# Elastic constant C11, elastic constant C12 and volume per atom of crystals of two elements

Each row of the table is one of 8 crystals of two elements, and the columns give the elastic constant C11, elastic constant C12 and volume per atom. These values were obtained by calculation with MEAM in LAMMPS 22 Jul 2025.

```
crystal         C11 (GPa)  C12 (GPa)  volume per atom (Å³)
ZrAg (P4/nmm)         112        103                 19.97
Al3Co (P4/mmm)        204         92                 14.09
NiPd (WC type)        294        157                 13.21
AlNi (R-3m)           191         75                 12.85
NiCu4 (R-3m)          254        111                 11.61
Co5Cu (P-3m1)         316        143                 11.23
Co7Ni (Fm-3m)         309        161                 11.03
SiC (wurtzite)        472        220                 10.35
```

There is a tendency here, though not a strict law. A higher elastic constant C12 generally goes with a higher elastic constant C11. The trend breaks for ZrAg and Al3Co: ZrAg has a higher elastic constant C12 (103 GPa, against 92 GPa for Al3Co), but the elastic constant C11 of ZrAg is lower, at 112 GPa against 204 GPa. Of all the crystals listed, SiC has the highest elastic constant C12 and AlNi the lowest elastic constant C12, with 220 GPa and 75 GPa.